### Films that contain sulfur: calculated band gap, surface energy and electron affinity

The band gap, surface energy and electron affinity in this table belong to 9 films that contain sulfur and result from calculations with PBE in PySCF.

| crystal | crystal structure | film | band gap (eV) | surface energy (J/m²) | electron affinity (eV) |
|---|---|---|---|---|---|
| PbS(001) | rock salt | 12.1 Å | 1.32 | 0.2 | 3.19 |
| EuS(001) | rock salt | 5.8 Å | 0.31 | 0.4 | 2.60 |
| La2SnS5(100) | Pbam | 4.0 Å | 1.19 | 0.5 | 5.05 |
| Cd2SeS(11-20) | P3m1 | 6.4 Å | 1.89 | 0.3 | 4.09 |
| SnPb2S3(010) | P2_1/m | 6.3 Å | 0.59 | 0.4 | 3.85 |
| AgBiS(010) | Pnma | 4.4 Å | 0.49 | 0.2 | 4.66 |
| ZnCd2S3(100) | I-4m2 | 8.1 Å | 1.82 | 0.4 | 4.08 |
| SnS2(001) | Fd-3m | 7.9 Å | 0.91 | 0.3 | 5.21 |
| BaS(001) | rock salt | 9.6 Å | 2.26 | 0.3 | 1.89 |

BaS(001) has the largest band gap in the table, 2.26 eV, and EuS(001) has the smallest, 0.31 eV. The electron affinity goes up and down with no clear dependence on the band gap.